Point defects in crystals that contain gallium: outward shift of the neighbours, maximum gap near the Fermi level and maximum shift of a host atom

For this table we took 6 point defects in crystals that contain gallium and ran r2SCAN calculations in VASP 6.6.1 to get their outward shift of the neighbours, maximum gap near the Fermi level and maximum shift of a host atom.

| crystal | crystal structure | defect | mean outward shift of neighbours (Å) | max. gap near the Fermi level (eV) | max. shift of a host atom (Å) |
|---|---|---|---|---|---|
| Ga5SbAs4 | Cm | As vacancy (site 2 of 4), cell of 29 atoms | -0.2 | 0.277 | 0.67 |
| Ga2InAs3 | Pmm2 | Ga-on-In antisite, cell of 24 atoms | -0.1 | 0.407 | 0.14 |
| AlGaIn2As4 | R3m | Al-on-In antisite (site 1 of 2), cell of 32 atoms | -0.1 | 0.498 | 0.14 |
| Ga3In2N5 | R3m | In-on-Ga antisite (site 3 of 3), cell of 30 atoms | 0.2 | 0.503 | 0.17 |
| AlGa2As3 | I-4m2 | As-on-Ga antisite, cell of 30 atoms | 0.1 | 0.702 | 0.16 |
| AlGaSbAs | R3m | Al-on-Ga antisite, cell of 28 atoms | 0.0 | 0.848 | 0.02 |

On the whole, maximum gap near the Fermi level and outward shift of the neighbours moved together here. Where the maximum gap near the Fermi level was larger, the outward shift of the neighbours was mostly larger. An exception we marked was the Al-on-Ga antisite in AlGaSbAs. Its maximum gap near the Fermi level of 0.848 eV was larger than the 0.503 eV of the In-on-Ga antisite in Ga3In2N5, but its outward shift of the neighbours of 0.0 Å came out smaller than the 0.2 Å of the In-on-Ga antisite in Ga3In2N5.